**Volume per atom and minimum direct gap for crystals of space group I-4m2**

I calculated the volume per atom and minimum direct gap for 12 crystals of space group I-4m2 with r2SCAN, using VASP 6.6.1, and list the results below.

```
crystal     volume per atom (Å³)  minimum direct gap (eV)
Al2BN3                     8.830                    3.843
ZrSiO4                    11.409                    3.826
Al2GaN3                   10.742                    3.788
Si2Sn                     24.609                    0.473
Zn4CdSe3S2                22.503                    1.783
YTaO4                     14.745                    3.547
KScAg4O4                  15.476                    1.457
SiGe5                     22.319                    0.739
Cd2HgSe3                  29.177                    0.408
ZrHfSe4                   26.730                    0.708
ZnHg2S3                   23.749                    0.464
Y2GeTe4                   32.539                    0.811
```

At the top end of minimum direct gap is Al2BN3 with 3.843 eV. At the bottom end is Cd2HgSe3 with 0.408 eV. I see a general tendency for the minimum direct gap to decrease as the volume per atom increases.

Y2GeTe4 goes against this. Its volume per atom is larger than that of ZnHg2S3 (32.539 Å³ against 23.749 Å³), yet its minimum direct gap is larger (0.811 eV against 0.464 eV). Among the 3 entries that contain oxygen, the minimum direct gap averages 2.943 eV. The remaining crystals average 1.446 eV.